For each of 12 point defects in crystals that contain molybdenum the table gives change in volume per atom, density of states near the Fermi level and distance to the site's neighbours from r2SCAN calculations run in the unnamed code.

\begin{tabular}{lrrrrr}
\hline
crystal & crystal structure & defect & change in volume (\%) & DOS within 0.4 eV of the Fermi level (states/eV per atom) & mean distance to neighbours (Å) \\
\hline
W2MoSi6 & C2/m & Bi-doped, cell of 45 atoms & 2.270 & 0.12 & 2.74 \\
AlMoB & Cmcm & 5.56\% W & -0.010 & 0.20 & 2.35 \\
TiAl10Mo & R-3 & Sn-doped, cell of 48 atoms & 1.084 & 0.35 & 2.88 \\
NbMoN2 & Pmm2 & Hf-doped, cell of 32 atoms & 0.504 & 0.36 & 2.23 \\
ZrMoN2 & P-6m2 & 12.5\% W & 0.053 & 0.39 & 2.10 \\
MoN & P6\_3/mmc & Pt-doped, cell of 32 atoms & 1.499 & 0.40 & 2.34 \\
TaWMo & I4mm & Nb-doped, cell of 27 atoms & 0.051 & 0.41 & 2.97 \\
WMoN2 & P-3m1 & Hf-doped, cell of 36 atoms & 1.095 & 0.41 & 2.19 \\
Nb2AlMo2C3 & P6\_3/mmc & 25\% Cd & 1.020 & 0.42 & 3.08 \\
MoP & WC type & Sn-doped, cell of 36 atoms & 2.326 & 0.42 & 2.61 \\
Mo2C & P-31m & Si-doped, cell of 27 atoms & 3.342 & 0.57 & 2.44 \\
Mo & bcc & 6.25\% Sr & 3.387 & 0.61 & 2.83 \\
\hline
\end{tabular}

The distance to the site's neighbours ranges from 2.10 Å for ZrMoN2 with 12.5% W to 3.08 Å for Nb2AlMo2C3 with 25% Cd. The table shows no clear relation between distance to the site's neighbours and density of states near the Fermi level.

The 4 crystals that contain nitrogen have a mean distance to the site's neighbours of 2.21 Å, the others one of 2.74 Å. AlMoB with 5.56% W and Pt-doped MoN have nearly the same distance to the site's neighbours (2.35 Å and 2.34 Å) but clearly different densities of states near the Fermi level (0.20 states/eV per atom and 0.40 states/eV per atom).